### Crystals that contain tin and their elastic constant C13, volume per atom, density and elastic constant C33

The following table gives the elastic constant C13, volume per atom, density and elastic constant C33 for 19 crystals that contain tin. Every entry is the result of a MACE-MPA-0 calculation performed with MACE.

| crystal | structure | C13 (GPa) | volume per atom (Å³) | density (g/cm³) | C33 (GPa) |
|---|---|---|---|---|---|
| FeRe2SnC | P4/mmm | 244 | 13.0 | 14.317 | 388 |
| Ru4GeSn | P-6m2 | 139 | 15.0 | 10.955 | 335 |
| Ni3SnBi | P-6m2 | 54 | 16.8 | 9.944 | 208 |
| Ni2SnBi | P-6m2 | 61 | 18.8 | 9.844 | 130 |
| ScPtSn2 | P4/mmm | 75 | 20.5 | 9.670 | 126 |
| NiAgSn | I4/mmm | 60 | 17.9 | 8.836 | 142 |
| Mn3Ga2Co6Sn | P-3m1 | 78 | 12.4 | 8.676 | 344 |
| Cd7Sn | P4/mmm | 32 | 23.6 | 7.972 | 52 |
| Mn3Al3IrSn | P-6m2 | 63 | 14.5 | 7.968 | 170 |
| V3Fe3Sn2 | P-6m2 | 63 | 14.8 | 7.819 | 169 |
| Ba3TaSn2O9 | P4/mmm | 55 | 14.8 | 7.283 | 191 |
| Sc3Mn3Sn2 | P-6m2 | 23 | 19.4 | 5.754 | 89 |
| Sn3N4 | P6_3/m | 93 | 17.1 | 5.727 | 224 |
| Sn3N4 | P31c | 82 | 17.3 | 5.659 | 181 |
| Mg2ZrSnO6 | P4/mmm | 88 | 13.6 | 4.322 | 306 |
| Sr3SnSe | P3m1 | 3 | 39.7 | 3.850 | 19 |
| Mg4SiSnO8 | I-4 | 84 | 12.9 | 3.414 | 144 |
| Si6GeSn | R3m | 46 | 22.4 | 3.329 | 139 |
| Si6GeSn | P-42m | 59 | 22.5 | 3.313 | 120 |

The elastic constant C13 ranges from 3 GPa for Sr3SnSe to 244 GPa for FeRe2SnC. A higher elastic constant C33 goes, in most cases, with a higher elastic constant C13. A counterexample: Ni3SnBi (elastic constant C33 208 GPa, elastic constant C13 54 GPa) and ScPtSn2 (elastic constant C33 126 GPa, elastic constant C13 75 GPa). The elastic constant C33 of Ni3SnBi is higher, yet its elastic constant C13 is lower. A further exception concerns Ba3TaSn2O9 and Mg4SiSnO8: Ba3TaSn2O9 has the higher elastic constant C33 (191 GPa against 144 GPa), yet its elastic constant C13 of 55 GPa is lower than the 84 GPa of Mg4SiSnO8.